In this table, 7 films with (0001) faces appear with their work function and mean nearest-neighbour distance. None of the numbers were measured. All were calculated with r2SCAN in VASP.

| crystal | crystal structure | film | work function (eV) | mean nearest-neighbour distance (Å) |
|---|---|---|---|---|
| In(0001) | hcp | 10.5 Å | 3.8 | 3.241 |
| Ag(0001) | hcp | 11.8 Å | 4.4 | 2.900 |
| WSi2(0001) | P6_222 | 4.4 Å | 4.4 | 2.528 |
| GaAs(0001) | R-3m | 20.0 Å | 4.4 | 2.464 |
| Zr3C2(0001) | R-3c | 8.0 Å | 4.6 | 2.257 |
| Ni3S2(0001) | R32 | 4.7 Å | 5.4 | 2.175 |
| B(0001) | R-3m | 4.2 Å | 5.2 | 1.704 |

The largest mean nearest-neighbour distance in the table belongs to In(0001), at 3.241 Å, and the smallest to B(0001), at 1.704 Å. Crystals with a larger work function mostly have a smaller mean nearest-neighbour distance, though not every pair follows this. One exception is Ni3S2(0001): its work function is larger than that of B(0001) (5.4 eV against 5.2 eV), yet its mean nearest-neighbour distance is larger, at 2.175 Å against 1.704 Å.